Below are GFN1-xTB values of density and mean nearest-neighbour distance for 13 crystals of two elements, obtained with tblite. Mean atomic masses derive from the chemical formulas, not from the calculations.

| crystal | density (g/cm³) | mean nearest-neighbour distance (Å) | mean atomic mass (u) |
|---|---|---|---|
| SiC (Amm2) | 2.9 | 1.86 | 20.05 |
| Si5Sn (P31m) | 3.1 | 2.42 | 43.19 |
| Si3N4 (I-43d) | 3.2 | 1.79 | 20.04 |
| BeSe (zinc blende) | 4.3 | 2.23 | 43.99 |
| Si7Sn9 (P3m1) | 4.7 | 2.58 | 79.06 |
| Ti9Nb (P-6m2) | 5.1 | 2.87 | 52.37 |
| TiN (NiAs type) | 5.3 | 2.14 | 30.94 |
| Ge3Sn (P2_1/m) | 5.4 | 2.53 | 84.15 |
| VC (rock salt) | 6.0 | 2.06 | 31.48 |
| Ga2O3 (R-3c) | 6.0 | 1.93 | 37.49 |
| InAs (Pa-3) | 6.6 | 2.60 | 94.87 |
| Ag8S (F-43m) | 7.8 | 2.66 | 99.45 |
| RhRu11 (Amm2) | 11.9 | 2.68 | 101.22 |

- Extremes of mean nearest-neighbour distance: Ti9Nb at 2.87 Å and Si3N4 at 1.79 Å.
- Mean nearest-neighbour distance and mean atomic mass tend to increase together across the table.
- Counter to this, the mean atomic mass of Ti9Nb (52.37 u) is lower than that of InAs (94.87 u), although Ti9Nb has the larger mean nearest-neighbour distance (2.87 Å against 2.60 Å).